Crystals of three elements: calculated density and volume per atom

Using VASP 6.6.1 with PBE+D3(BJ), I obtained density and volume per atom for 7 crystals of three elements. These are listed in the table. The mean atomic mass is given by the formula and was not part of the calculations.

```
crystal    structure  mean atomic mass (u)  density (g/cm³)  volume per atom (Å³)
MgCdS10         C2/m                 38.11            2.860                 22.13
TiClO           Pmmn                 33.11            3.442                 15.97
AlPTe4          I222                 94.73            5.168                 30.44
Ta4Se5S3          Pm                101.24            8.133                 20.67
Sc2Bi2Te3       R-3m                127.24            7.202                 29.34
PtSnS4          P3m1                 73.67            5.969                 20.49
ZnCdSe2         P3m1                 83.93            5.443                 25.60
```

The largest value of density in this set, 8.133 g/cm³, is that of Ta4Se5S3. The smallest, 2.860 g/cm³, is that of MgCdS10. The mean atomic mass and the density tend to rise together: a higher mean atomic mass usually comes with a higher density. An exception is AlPTe4: its mean atomic mass (94.73 u) is higher than that of PtSnS4 (73.67 u), yet its density (5.168 g/cm³) is lower than that of PtSnS4 (5.969 g/cm³). I find AlPTe4 less dense than PtSnS4 despite its heavier atoms. The volume per atom explains it: 30.44 Å³ against 20.49 Å³. Density is mean atomic mass over volume per atom, so the larger volume of AlPTe4 more than offsets its heavier atoms.